So far I have finished 17 point defects in crystals that contain indium. The table shows their outward shift of the neighbours, maximum shift of a host atom and defect formation energy, all calculated with PBE in GPAW.

| crystal | crystal structure | defect | mean outward shift of neighbours (Å) | max. shift of a host atom (Å) | defect formation energy (eV) |
|---|---|---|---|---|---|
| GaInS2 | – | Ga vacancy, sheet, cell of 35 atoms | −0.557 | 1.32 | 2.6 |
| In2CdSe4 | P-42m | In vacancy, cell of 27 atoms | −0.703 | 1.01 | 3.3 |
| GaInSe2 | – | In vacancy, sheet, cell of 31 atoms | 0.012 | 0.78 | 2.8 |
| Al3InAs4 | Amm2 | In vacancy, cell of 31 atoms | −0.251 | 0.43 | 3.2 |
| In2AsP | R3m | In vacancy (next to 1 As and 3 P), cell of 27 atoms | −0.200 | 0.34 | 4.0 |
| GaInCu2S4 | I-4 | In-on-Cu antisite (site 2 of 2), cell of 32 atoms | 0.262 | 0.26 | 2.1 |
| ZnAlInS4 | R3m | In-on-Zn antisite, cell of 28 atoms | 0.100 | 0.21 | 1.1 |
| Ga2InAu2 | P6_3/mmc | Au-on-Ga antisite, cell of 30 atoms | 0.166 | 0.20 | 0.6 |
| Al3In3As5P | P3m1 | In vacancy (site 1 of 3), cell of 35 atoms | −0.130 | 0.18 | 3.9 |
| InP | zinc blende | In-on-P antisite, cell of 32 atoms | 0.174 | 0.17 | 2.2 |
| AlGaIn2As4 | Pmm2 | In-on-Al antisite, cell of 32 atoms | 0.145 | 0.15 | 0.5 |
| Ga3InSb2As2 | Amm2 | Sb-on-As antisite, cell of 32 atoms | 0.126 | 0.13 | 0.3 |
| AlIn3P4 | P-43m | P-on-In antisite, cell of 32 atoms | −0.100 | 0.10 | 2.3 |
| AlIn3AsP3 | Pm | P-on-As antisite, cell of 32 atoms | −0.066 | 0.07 | −0.1 |
| Li3In | I4/mmm | Li vacancy (site 2 of 2), cell of 31 atoms | −0.046 | 0.07 | 0.9 |
| GaInTeSe | – | Te-on-Se antisite, sheet, cell of 36 atoms | 0.036 | 0.05 | 0.4 |
| AlGaInAs3 | Cm | Al-on-Ga antisite (site 2 of 2), cell of 24 atoms | −0.014 | 0.02 | −0.3 |

- The In vacancy in In2AsP comes out with the highest defect formation energy in the table, 4.0 eV, while the lowest defect formation energy, −0.3 eV, belongs to the Al-on-Ga antisite in AlGaInAs3.
- I see a general tendency for a higher defect formation energy to go with a larger maximum shift of a host atom.
- The trend does not hold for the P-on-In antisite in AlIn3P4 and the Au-on-Ga antisite in Ga2InAu2. Although the defect formation energy of the P-on-In antisite in AlIn3P4 is higher (2.3 eV compared with 0.6 eV), its maximum shift of a host atom of 0.10 Å is smaller than the 0.20 Å of the Au-on-Ga antisite in Ga2InAu2.